For 13 point defects in crystals that contain sulfur, the table gives the maximum shift of a host atom and defect formation energy as we calculate them with optB88-vdW, using CP2K.

| crystal | crystal structure | defect | max. shift of a host atom (Å) | defect formation energy (eV) |
|---|---|---|---|---|
| Pt3Se4S2 | P3m1 | Pt vacancy (site 3 of 3), cell of 35 atoms | 0.2 | 3.5 |
| PtSnSe2S2 | P3m1 | Pt-on-Se antisite (next to 3 Pt), cell of 24 atoms | 0.4 | 1.1 |
| SnS2 | P6_3mc | S vacancy (site 2 of 2), cell of 23 atoms | 1.2 | 1.4 |
| WMoTeS3 | P3m1 | Te-on-Mo antisite, cell of 24 atoms | 0.3 | 5.0 |
| TaSn4S10 | P-3m1 | S vacancy (site 3 of 5), cell of 44 atoms | 0.1 | 2.1 |
| BiSCl | Pnma | Bi interstitial, cell of 25 atoms | 1.6 | 2.0 |
| ZrMoS4 | P-6m2 | Mo-on-S antisite (next to 3 Mo), cell of 24 atoms | 0.4 | 4.2 |
| TaReMo2S8 | Pmm2 | Ta-on-Mo antisite (site 2 of 2), cell of 24 atoms | 0.0 | -0.7 |
| NbSnS4 | P-3m1 | S vacancy (next to 3 Nb), cell of 23 atoms | 0.4 | 2.5 |
| TaMoSe2S2 | P-6m2 | Mo vacancy, cell of 23 atoms | 0.0 | 4.7 |
| Zn2SeS | R3m | Se-on-S antisite (site 2 of 2), cell of 32 atoms | 0.1 | 0.5 |
| Ta2WMoS8 | Pmm2 | Ta vacancy (site 1 of 2), cell of 23 atoms | 0.1 | 6.1 |
| PtSnS4 | P-3m1 | Sn vacancy, cell of 23 atoms | 1.1 | 3.0 |

We find no clear link between defect formation energy and maximum shift of a host atom here. For the remaining crystals the mean maximum shift of a host atom is 0.6 Å, while for the 4 that contain tantalum it is 0.1 Å. Defect energies refer to neutral defects, with atoms exchanged with the pure elements.